Crystals that contain phosphorus: maximum zone-centre phonon frequency without LO shift, density, Young's modulus and bulk modulus

This page lists the maximum zone-centre phonon frequency without LO shift, density, Young's modulus and bulk modulus of 11 crystals that contain phosphorus. I calculated all values with GFN1-xTB in tblite.

```
crystal,"max. phonon at Γ, no LO shift (cm⁻¹)",density (g/cm³),Young's modulus (GPa),bulk modulus (GPa)
Al3BAs2P2 (Pm),560.8,3.325,96.1,80.50
Ga8SbP7 (Cm),338.3,4.008,89.7,66.20
Ga8As3P5 (Pm),325.6,4.229,88.3,64.48
Al6SbAsP4 (Pm),424.4,3.048,81.1,68.16
Al2Ga4As5P (Cm),388.1,4.446,77.2,57.90
AlB5P6 (P-6m2),1126.0,2.084,62.0,61.68
In8As3P5 (Pm),342.3,4.974,57.2,62.26
AlIn6As3P4 (R3m),372.0,4.820,52.9,60.92
In2AsP (C2),335.6,5.109,51.1,59.86
In3TlAs3P (Amm2),312.8,5.900,49.4,52.06
In4As3P (Cmm2),332.4,5.364,42.3,56.09
```

Young's modulus ranges from 42.3 GPa for In4As3P up to 96.1 GPa for Al3BAs2P2. I see a general tendency for a higher Young's modulus to go with a higher bulk modulus.

Al2Ga4As5P does not fit the trend. Compared with In8As3P5, its Young's modulus is higher (77.2 GPa against 57.2 GPa), while its bulk modulus is lower (57.90 GPa against 62.26 GPa). The 5 crystals that contain indium have a mean Young's modulus of 50.6 GPa. The others average 82.4 GPa.